Calculations with r2SCAN in VASP 6.6.1 give the estimated Vickers hardness, band gap and Debye temperature of the 7 crystals of space group P31m shown in the table.

```
crystal       estimated Vickers hardness (GPa)  band gap (eV)  elastic Debye temperature (K)
Al2InSi3C3N3                              21.2          3.370                         860.53
AlIn2Si3C3N3                              18.3          2.658                         720.60
Si6Ge5C                                   11.2          0.364                         531.84
Al6As5N                                    7.6          1.282                         444.47
In6AsN5                                    7.3          0.000                         347.50
GaIn5As6                                   4.7          0.185                         260.03
Al2GaIn3Sb6                                4.0          0.477                         237.43
```

The band gap broadly follows the Debye temperature: crystals whose Debye temperature is higher mostly have a larger band gap. In6AsN5 departs from this: its Debye temperature is higher than that of Al2GaIn3Sb6 (347.50 K against 237.43 K), yet its band gap is smaller (0.000 eV against 0.477 eV). In6AsN5 has the smallest band gap (0.000 eV), and Al2InSi3C3N3 the largest (3.370 eV). Averaged over the 4 crystals that contain aluminium, the band gap is 1.947 eV, compared with 0.183 eV for the rest. Whether each of these crystals can be made is not shown by such calculations. Some of them exist only on paper.